Table of mean nearest-neighbour distance, minimum optical phonon frequency and elastic constant C13 for crystals that contain silicon

For 8 crystals that contain silicon, the mean nearest-neighbour distance, minimum optical phonon frequency and elastic constant C13 were calculated with PET-OMAD-S using UPET, and the results are given below.

| crystal | structure | mean nearest-neighbour distance (Å) | min. optical phonon at Γ (cm⁻¹) | C13 (GPa) |
|---|---|---|---|---|
| CuSiAsS | R3m | 2.2142 | 66 | 42.49 |
| SiSn3C6 | R3m | 1.8699 | 28 | 43.20 |
| Li4HgRh2Si | R3m | 2.4679 | 64 | 48.73 |
| Si9C | R3m | 2.2096 | 75 | 54.74 |
| Ga2PdSi2 | P-3m1 | 2.4781 | 75 | 62.58 |
| Hf4Ta5NbSi6 | P3 | 2.6293 | 58 | 79.58 |
| NbSi2SnC2 | P3m1 | 2.0222 | 35 | 85.80 |
| VSi5C6 | P-4m2 | 1.8935 | 146 | 145.01 |

Within this table, the mean nearest-neighbour distance does not follow the minimum optical phonon frequency in any clear way. Of all entries, Hf4Ta5NbSi6 has the largest mean nearest-neighbour distance (2.6293 Å) and SiSn3C6 the smallest (1.8699 Å).